This table summarizes volume per atom, density of states near the Fermi level and density of 10 crystals of space group P-62m, as computed at the PW91 level with SIESTA. The mean atomic mass is not a calculated result but follows from the formula.

```
crystal   volume per atom (Å³)  DOS within 0.2 eV of the Fermi level (states/eV per atom)  density (g/cm³)  mean atomic mass (u)
Pt2Si                   14.976                                                       0.21             15.5                139.41
TaN                     11.539                                                       0.10             14.0                 97.48
MoN                     10.994                                                       0.87              8.3                 54.98
GaNi6Si2                11.425                                                       0.60              7.7                 53.12
NbN                     11.617                                                       0.15              7.6                 53.46
Ni6Si2C                 10.323                                                       0.31              7.5                 46.70
Ni6Si2B                 10.415                                                       0.47              7.4                 46.57
Ni2P                    11.290                                                       0.64              7.3                 49.45
Mn2P                    11.767                                                       0.90              6.6                 46.95
Ti2P                    14.904                                                       0.89              4.7                 42.24
```

Across the set, density spans 4.7 g/cm³ (Ti2P) to 15.5 g/cm³ (Pt2Si). A higher mean atomic mass mostly goes with a higher density, though not in every case.

An exception is Ni2P, whose mean atomic mass of 49.45 u exceeds that of Ni6Si2C (46.70 u), yet whose density (7.3 g/cm³) is lower than that of Ni6Si2C (7.5 g/cm³). Although its atoms are heavier, Ni2P is the less dense of the two. The reason is its larger volume per atom, 11.290 Å³ against 10.323 Å³ for Ni6Si2C, since density equals mean atomic mass over volume per atom. Crystals that contain phosphorus (3 in total) have a mean density of 6.2 g/cm³, against 9.7 g/cm³ for the others.